**Crystals of three elements: Fermi velocity and density of states near the Fermi level**

We calculated Fermi velocity and density of states near the Fermi level for 17 crystals of three elements with vdW-DF-C09, using SIESTA, and put the results in the table below. The structures themselves were relaxed beforehand with PBE. The mean atomic mass is fixed by the formula alone and isn't an output of the calculations.

```
crystal                mean atomic mass (u)  mean Fermi velocity (×10⁵ m/s)  DOS within 0.2 eV of the Fermi level (states/eV per atom)
LuInAg2 (Heusler)                       126                             7.7                                                      0.360
FeNiPt2 (P4/mmm)                        126                             3.5                                                      0.870
AlWN2 (P3m1)                             60                             2.4                                                      0.686
CoNiPd (I4mm)                            75                             3.0                                                      1.128
CoPdPt (I4mm)                           120                             3.7                                                      0.995
LuInAu2 (Heusler)                       171                             9.0                                                      0.417
LuInCu2 (Heusler)                       104                             7.2                                                      0.353
TiSiGe (Imm2)                            50                             5.7                                                      0.518
ZrTiN2 (P4/mmm)                          42                             7.3                                                      0.417
ZnCdTe2 (R-3m)                          108                             5.2                                                      0.457
TaNbP2 (P-6m2)                           84                             3.3                                                      0.194
HgPd2Pt (C2/m)                          152                             3.1                                                      0.934
AlCoNi (half-Heusler)                    48                             1.6                                                      1.568
ZrHfN2 (P4/mmm)                          74                            10.3                                                      0.308
TaNbC2 (P-6m2)                           74                             3.5                                                      0.840
CoNiAs2 (P-3m1)                          67                             4.3                                                      0.704
ZrMoN2 (P4/mmm)                          54                             5.0                                                      0.663
```

The highest density of states near the Fermi level in the table belongs to AlCoNi, at 1.568 states/eV per atom, and the lowest to TaNbP2, at 0.194 states/eV per atom. Density of states near the Fermi level and Fermi velocity mostly pull in opposite directions in this table. One exception is TiSiGe against TaNbP2: TiSiGe has the higher density of states near the Fermi level (0.518 states/eV per atom versus 0.194 states/eV per atom), but its Fermi velocity is higher, 5.7 ×10⁵ m/s versus 3.3 ×10⁵ m/s. Averaged over the 4 crystals that contain cobalt, density of states near the Fermi level comes to 1.099 states/eV per atom. For all the others it's 0.540 states/eV per atom. In the series LuInCu2 0.353 states/eV per atom, LuInAg2 0.360 states/eV per atom, LuInAu2 0.417 states/eV per atom, one element moves down its group, and density of states near the Fermi level increases every time.